Calculated values of the c-axis Drude plasma energy, basal-plane product of resistivity and mean free path and minimum optical phonon frequency are given below for 9 crystals of three elements. They were obtained with PBEsol, using the unnamed code.

```
crystal,c-axis Drude plasma energy (eV),basal-plane product of resistivity and mean free path (×10⁻¹⁶ Ω m²),min. optical phonon at Γ (cm⁻¹)
Ag2PtIr (P4/mmm),4.1,4.9,59.42
NbVB (P3m1),3.5,7.7,204.17
MgGa3Pt (I4mm),4.6,9.6,87.28
Ga4CuIr (I422),5.1,9.6,90.59
Al2CuAu (P3m1),6.7,10.3,72.72
Ti2NbRu3 (P4/mmm),2.9,11.3,105.65
TiWN (I4_1md),3.1,12.2,122.78
NbNi2Rh (P4/mmm),2.9,31.7,151.18
ZrNiGe (P6_3mc),1.5,44.0,138.36
```

A tendency is seen for the minimum optical phonon frequency to decrease as the c-axis Drude plasma energy increases: crystals with a higher c-axis Drude plasma energy mostly show a lower minimum optical phonon frequency. The tendency does not hold for NbVB and Ti2NbRu3. Here NbVB has the higher c-axis Drude plasma energy (3.5 eV, against 2.9 eV for Ti2NbRu3), but its minimum optical phonon frequency, 204.17 cm⁻¹, is higher than the 105.65 cm⁻¹ found for Ti2NbRu3.

At one end of the range lies NbVB, with a minimum optical phonon frequency of 204.17 cm⁻¹, and at the other end lies Ag2PtIr, with a minimum optical phonon frequency of 59.42 cm⁻¹. The mean minimum optical phonon frequency is 153.67 cm⁻¹ among the 3 crystals that contain niobium and 95.19 cm⁻¹ among the remaining ones.